**Table of minimum optical phonon frequency, volume per atom and maximum zone-centre phonon frequency without LO shift for crystals that contain scandium**

The minimum optical phonon frequency, volume per atom and maximum zone-centre phonon frequency without LO shift shown here for 9 crystals that contain scandium come from PET-OMat-S calculations run in UPET 0.3.1.

| crystal | structure | min. optical phonon at Γ (cm⁻¹) | volume per atom (Å³) | max. phonon at Γ, no LO shift (cm⁻¹) |
|---|---|---|---|---|
| ScGa2B3N6 | P3m1 | -100.44 | 9.184 | 1155.08 |
| ScNb2VO8 | C222 | 53.10 | 13.273 | 831.84 |
| ScAl5N6 | R3 | 185.53 | 11.197 | 732.32 |
| Sc2AlGaO6 | R3 | 185.85 | 10.649 | 656.70 |
| MgScGaSnN4 | Pm | 100.70 | 13.762 | 649.20 |
| Y6ScInN8 | P2/m | 89.85 | 14.112 | 558.61 |
| Sc2Cu2SeS3 | C2 | 55.67 | 21.926 | 342.39 |
| Sc2CoSiAs4 | P-6m2 | -146.78 | 23.805 | 337.15 |
| MgSc2Tl | Heusler | 124.85 | 22.865 | 237.89 |

Among these, Sc2CoSiAs4 has the largest volume per atom (23.805 Å³) and ScGa2B3N6 has the smallest volume per atom (9.184 Å³). In most cases, the crystals with a larger volume per atom show a lower maximum zone-centre phonon frequency without LO shift.

ScNb2VO8 doesn't follow this tendency: its volume per atom is larger than that of Sc2AlGaO6 (13.273 Å³ against 10.649 Å³), yet its maximum zone-centre phonon frequency without LO shift is higher (831.84 cm⁻¹ against 656.70 cm⁻¹). The 3 crystals that contain gallium have a mean volume per atom of 11.198 Å³, the others one of 17.863 Å³. The table uses negative numbers for imaginary frequencies. If one appears, the structure as shown is not a stable one.